### Calculated values for crystals of space group R-3m that contain copper, mean nearest-neighbour distance, density and formation energy

The following table gives calculated mean nearest-neighbour distance, density and formation energy for 15 crystals of space group R-3m that contain copper. The calculations used SevenNet-l3i5 and were carried out in SevenNet 0.13.0. Note for newcomers: the mean atomic mass column comes from the chemical formula, not from the calculations.

| crystal | mean nearest-neighbour distance (Å) | density (g/cm³) | formation energy (eV/atom) | mean atomic mass (u) |
|---|---|---|---|---|
| Sc3AlCu2O8 | 1.9884 | 4.29 | −2.4506 | 29.78 |
| Al3Cu | 2.6641 | 4.01 | −0.0614 | 36.12 |
| NaCu3O2 | 1.9133 | 4.53 | −0.6530 | 40.94 |
| GaCuO2 | 1.9056 | 6.04 | −1.3303 | 41.32 |
| Al2Cu3 | 2.5481 | 6.07 | −0.0245 | 48.92 |
| TiCu | 2.7471 | 6.19 | 0.1547 | 55.71 |
| Co6Cu | 2.4769 | 8.94 | 0.0140 | 59.59 |
| CoCu | 2.5035 | 8.87 | 0.1250 | 61.24 |
| Ba2CuO2F | 2.2652 | 4.75 | −2.3913 | 64.87 |
| Cu3AuO2 | 1.8805 | 8.31 | −0.3246 | 69.93 |
| Co3Cu3Sn2 | 2.5474 | 9.26 | 0.0594 | 75.61 |
| Cu3Ag2 | 2.6136 | 9.34 | 0.0896 | 81.28 |
| In2Cu3Rh3 | 2.6745 | 9.90 | −0.0769 | 91.13 |
| CuRu3 | 2.6813 | 11.01 | 0.1686 | 91.69 |
| In3Cu | 2.8657 | 7.44 | 0.0699 | 102.00 |

The largest mean nearest-neighbour distance in the table belongs to In3Cu, and the smallest mean nearest-neighbour distance belongs to Cu3AuO2. In most rows, a higher formation energy is paired with a larger mean nearest-neighbour distance. Treat this as a tendency, not a rule. When CoCu and In2Cu3Rh3 are compared, the tendency is reversed: CoCu has the higher formation energy, 0.1250 eV/atom against −0.0769 eV/atom, yet its mean nearest-neighbour distance is smaller, 2.5035 Å against 2.6745 Å.